For 6 crystals that contain bismuth, we report the formation energy, bulk modulus and volume per atom as obtained from calculations with PBEsol, run in GPAW. The mean atomic mass in the table is not a result of the calculations but follows directly from the chemical formula.

| crystal | structure | formation energy (eV/atom) | bulk modulus (GPa) | volume per atom (Å³) | mean atomic mass (u) |
|---|---|---|---|---|---|
| YBi | rock salt | -0.978 | 60.22 | 30.30 | 148.9 |
| KNa2Bi | Heusler | -0.408 | 18.07 | 30.04 | 73.5 |
| Rb3Bi | Fm-3m | -0.337 | 11.24 | 44.18 | 116.3 |
| In2BiTe3 | P-3m1 | -0.241 | 43.41 | 30.73 | 136.9 |
| Al2InBiP2 | Cm | -0.224 | 63.92 | 25.25 | 73.3 |
| Na6BiP | P-6m2 | -0.337 | 21.41 | 26.84 | 47.2 |

The volumes per atom and mean atomic masses in the table broadly rise together, so that a crystal with a larger volume per atom usually also has a higher mean atomic mass. An example that runs the other way is Rb3Bi, whose volume per atom of 44.18 Å³ is larger than the 30.30 Å³ of YBi, while its mean atomic mass, 116.3 u, is lower than the 148.9 u found for YBi.

A close match in volume per atom does not imply a close match in mean atomic mass, as the comparison of YBi and KNa2Bi shows: their volumes per atom are 30.30 Å³ and 30.04 Å³, their mean atomic masses 148.9 u and 73.5 u. The volume per atom is largest for Rb3Bi, with 44.18 Å³, and smallest for Al2InBiP2, with 25.25 Å³.